The table below lists minimum optical phonon frequency, density of states near the Fermi level and mean nearest-neighbour distance for 6 crystals that contain lanthanum, calculated with r2SCAN in the unnamed code. The mean atomic mass needs no calculation. It is fixed by the formula.

```
crystal            min. optical phonon at Γ (cm⁻¹)  DOS within 0.2 eV of the Fermi level (states/eV per atom)  mean nearest-neighbour distance (Å)  mean atomic mass (u)
La2Sn (P6_3/mmc)                            −54.96                                                       1.63                                3.340                   132
LiLaIn6 (P4/mmm)                             49.94                                                       0.48                                3.182                   104
LaPd2As2 (P4/mmm)                            75.07                                                       0.34                                2.706                   100
LaGe2 (I4_1/amd)                             59.45                                                       0.37                                2.793                    95
LaGa2 (I4_1/amd)                             57.31                                                       0.60                                2.767                    93
LaB2 (I4/mmm)                               124.23                                                       0.51                                1.932                    54
```

The largest mean nearest-neighbour distance in the table belongs to La2Sn at 3.340 Å, the smallest to LaB2 at 1.932 Å. Crystals with a larger mean nearest-neighbour distance mostly have a lower minimum optical phonon frequency. LaGe2 and LaGa2 run against this tendency. LaGe2 has the larger mean nearest-neighbour distance, 2.793 Å against 2.767 Å, yet its minimum optical phonon frequency is higher: 59.45 cm⁻¹ against 57.31 cm⁻¹. Read negative frequencies in the table as imaginary modes. A structure with an imaginary mode is not stable in the form listed.